**On the volume per atom, density and formation energy of crystals of three elements**

The following table gives the calculated volume per atom, density and formation energy of 11 crystals of three elements. The calculations were carried out with PBEsol in SIESTA 5.4.2. No calculation enters the mean atomic mass, which is fixed by the formula of each crystal.

| crystal | structure | volume per atom (Å³) | density (g/cm³) | mean atomic mass (u) | formation energy (eV/atom) |
|---|---|---|---|---|---|
| Ti3WO8 | Cm | 11.3 | 5.6 | 38 | -2.97 |
| Al2SnO5 | Cmcm | 11.3 | 4.7 | 32 | -2.56 |
| ReMoO6 | P6/mmm | 14.7 | 5.3 | 47 | -1.86 |
| Hf3CN2 | C2/m | 11.7 | 13.6 | 96 | -1.84 |
| MgCuP | P4/nmm | 15.0 | 4.4 | 40 | -0.44 |
| TiNb2Al9 | C2/m | 15.7 | 4.2 | 40 | -0.42 |
| NbInTe4 | Imma | 30.6 | 6.5 | 120 | -0.23 |
| Ta2CoNi | Pmmm | 13.7 | 14.5 | 120 | -0.16 |
| In3SbP2 | Pmm2 | 28.7 | 5.1 | 88 | -0.12 |
| NbVW2 | C2/m | 15.5 | 13.7 | 128 | -0.04 |
| GaGe2Sn | Pmm2 | 21.0 | 6.6 | 83 | 0.14 |

In general, a larger volume per atom is accompanied by a higher formation energy, although the relation is not strict. The tendency does not hold for NbInTe4 and NbVW2. Here NbInTe4 has the larger volume per atom (30.6 Å³, against 15.5 Å³ for NbVW2), but its formation energy, -0.23 eV/atom, is lower than the -0.04 eV/atom found for NbVW2.